### Calculated minimum optical phonon frequency and Poisson's ratio of crystals that contain nitrogen

The table lists 9 crystals that contain nitrogen with their minimum optical phonon frequency and Poisson's ratio. We calculate all values with PBEsol in VASP.

| crystal | structure | min. optical phonon at Γ (cm⁻¹) | Poisson's ratio |
|---|---|---|---|
| TaNb2CN2 | Amm2 | 186 | 0.239 |
| YZrN2 | R-3m | 162 | 0.209 |
| YScInN3 | P3m1 | 105 | 0.260 |
| Cr3InN | Pm-3m | 105 | 0.280 |
| SrCuN | P6_3/mmc | 103 | 0.279 |
| AlGaIn4N6 | Cm | 98 | 0.301 |
| ZrPN3 | Amm2 | 64 | 0.350 |
| SrZnNF | P4/nmm | 46 | 0.349 |
| Hf3Ge3N8 | R-3m | 29 | 0.270 |

ZrPN3 has the highest Poisson's ratio in the table, at 0.350. YZrN2 has the lowest, at 0.209. As a rule, a higher Poisson's ratio comes with a lower minimum optical phonon frequency. The rule is a tendency, not a law. An exception is AlGaIn4N6 against Hf3Ge3N8. Its Poisson's ratio is higher (0.301 against 0.270), yet its minimum optical phonon frequency is higher (98 cm⁻¹ against 29 cm⁻¹).